# Summary of formation energy, density and mean nearest-neighbour distance for crystals that contain antimony

Listed below are 13 crystals that contain antimony together with their formation energy, density and mean nearest-neighbour distance. Each value comes from a calculation with PBEsol in VASP 6.6.1.

| crystal | structure | formation energy (eV/atom) | density (g/cm³) | mean nearest-neighbour distance (Å) |
|---|---|---|---|---|
| Cs4Sb3Br3 | Cm | -0.9957 | 4.22 | 3.2429 |
| BiSb | P4/mmm | 0.0641 | 8.77 | 3.1401 |
| Rb3Au3Sb2 | R-3m | -0.4125 | 7.04 | 3.0516 |
| Y2MgGeSb | Pmc2_1 | -0.8161 | 5.61 | 2.8610 |
| AlGaIn3Sb5 | R3m | -0.0731 | 5.39 | 2.7239 |
| Ga3BiSbP | P3m1 | -0.0657 | 5.94 | 2.5212 |
| In4BSb2P3 | R3m | 0.2166 | 5.16 | 2.4869 |
| Al4Ga2SbAs5 | P3m1 | -0.3069 | 4.31 | 2.4783 |
| Al2SbP | Ima2 | -0.2655 | 3.49 | 2.4554 |
| Ga8Bi2SbP5 | R3m | -0.1493 | 5.47 | 2.4156 |
| SnPbSb2Cl2O4 | Amm2 | -1.3590 | 6.50 | 2.3779 |
| AlB2Sb2P | P3m1 | 0.2432 | 4.96 | 2.2658 |
| AlInSbN | Pmm2 | -0.1713 | 5.64 | 2.1842 |

Knowing the formation energy of a crystal in this table says little about its mean nearest-neighbour distance.

Not all of these crystals are known to be makeable. Some exist only on paper, and calculations of this kind do not settle the question.